Here is what I got for 10 point defects in crystals that contain germanium. The table lists their maximum gap near the Fermi level and maximum atomic spin moment, all calculated with PBE+D3 in CP2K 2026.2. Before these calculations, the geometries had already been relaxed with PBEsol.

| crystal | crystal structure | defect | max. gap near the Fermi level (eV) | max. spin moment of an atom (μB) |
|---|---|---|---|---|
| GeO2 | P4_2/mnm | P-doped, cell of 24 atoms | 0.430 | 0.94 |
| GeTe2O6 | P2_1/c | 8.33% F | 1.662 | 0.83 |
| Si2GeO6 | C2 | Li interstitial, cell of 37 atoms | 3.586 | 0.78 |
| SiGeSnN4 | Cm | Ge vacancy (6-fold site), cell of 27 atoms | 0.787 | 0.66 |
| Si3Ge3N8 | R-3m | 12.5% C | 1.157 | 0.53 |
| Si7Ge5N16 | P1 | Sb-doped, cell of 28 atoms | 1.866 | 0.47 |
| Si2GeN4 | Pm | 6.25% S | 1.474 | 0.38 |
| Rb2GeS3 | C2/m | 5.56% Br | 1.084 | 0.31 |
| GeP | – | As-doped, sheet, cell of 36 atoms | 1.244 | 0.20 |
| K2GeAs2 | Ibam | 12.5% Se | 0.549 | 0.18 |

The Li interstitial in Si2GeO6 has the largest maximum gap near the Fermi level in the table at 3.586 eV, and P-doped GeO2 has the smallest maximum gap near the Fermi level at 0.430 eV. In this set, the maximum atomic spin moment and the maximum gap near the Fermi level don't seem to be connected in any obvious way. The mean maximum gap near the Fermi level is 1.774 eV among the 5 crystals that contain silicon, against 0.994 eV among those that don't.